What follows is a table of lattice parameter a and elastic constant C44 for 8 crystals of space group P-43m that contain selenium, computed with PET-MAD-S 1.6 in UPET. Keep in mind that the mean atomic mass is simply worked out from the formula.

\begin{tabular}{lrrr}
\hline
crystal & mean atomic mass (u) & a (Å) & C44 (GPa) \\
\hline
Zn4SeS3 & 54.6 & 5.461 & 45.52 \\
Zn3CdSe4 & 78.1 & 5.783 & 33.80 \\
Zn4Te3Se & 90.4 & 6.000 & 33.51 \\
Mg3ZnSe4 & 56.8 & 5.880 & 28.52 \\
Cd4SeS3 & 78.1 & 5.940 & 22.11 \\
Hg4SeS3 & 122.2 & 6.003 & 19.60 \\
Cs4SeS4 & 82.1 & 6.980 & 6.53 \\
Y4P2Se3 & 72.7 & 6.605 & 1.27 \\
\hline
\end{tabular}

Of all entries, Zn4SeS3 shows the highest elastic constant C44, 45.52 GPa, and Y4P2Se3 the lowest, 1.27 GPa. By and large, the lattice parameter a is smaller for crystals whose elastic constant C44 is higher. An exception shows up with Zn4Te3Se, whose elastic constant C44 of 33.51 GPa is higher than that of Mg3ZnSe4 (28.52 GPa). Its lattice parameter a, 6.000 Å, is nonetheless larger than the 5.880 Å of Mg3ZnSe4.